Point defects in crystals that contain oxygen: outward shift of the neighbours and maximum shift of a host atom

The values in the table are not measured but calculated: outward shift of the neighbours and maximum shift of a host atom for 12 point defects in crystals that contain oxygen, obtained with SevenNet-l3i5 in SevenNet 0.13.0.

```
crystal    crystal structure                                                                defect  mean outward shift of neighbours (Å)  max. shift of a host atom (Å)
LiTaO3                   R3c                                          Li vacancy, cell of 39 atoms                                   0.1                           0.13
Ba2SnPbO6               C2/m                                          Ba vacancy, cell of 29 atoms                                   0.1                           0.25
ZnCdSn2O6                 R3                                   Sn-on-Zn antisite, cell of 40 atoms                                   0.1                           0.13
ScAlMgO4                 R3m                                   Sc-on-Mg antisite, cell of 28 atoms                                   0.0                           0.11
SiGeO4                P2_1/c                   O vacancy (next to 2 Ge and 1 Si), cell of 35 atoms                                   0.0                           0.38
MgFeO2                  R-3m                                   Fe-on-Mg antisite, cell of 28 atoms                                   0.0                           0.04
CdO                 wurtzite  Cd vacancy, −1% biaxial strain in the (0001) plane, cell of 35 atoms                                   0.3                           0.98
WMoO6                   P4mm  W vacancy, −1.6% biaxial strain in the (001) plane, cell of 31 atoms                                  -0.1                           0.43
MgCdSn2O6                 R3                            Sn vacancy (site 2 of 2), cell of 39 atoms                                   0.2                           0.32
HfCdO3                   R32                                   Hf-on-Cd antisite, cell of 30 atoms                                  -0.3                           0.62
CoAgO2                  R-3m                                   Co-on-Ag antisite, cell of 28 atoms                                  -0.1                           0.10
KNbO3                   Amm2                                          Nb vacancy, cell of 29 atoms                                  -0.2                           1.61
```

If we sort the crystals by maximum shift of a host atom, the outward shift of the neighbours goes up and down without a clear pattern. Of the crystals in the table, the Nb vacancy in KNbO3 has the largest maximum shift of a host atom, 1.61 Å, and the Fe-on-Mg antisite in MgFeO2 the smallest, 0.04 Å.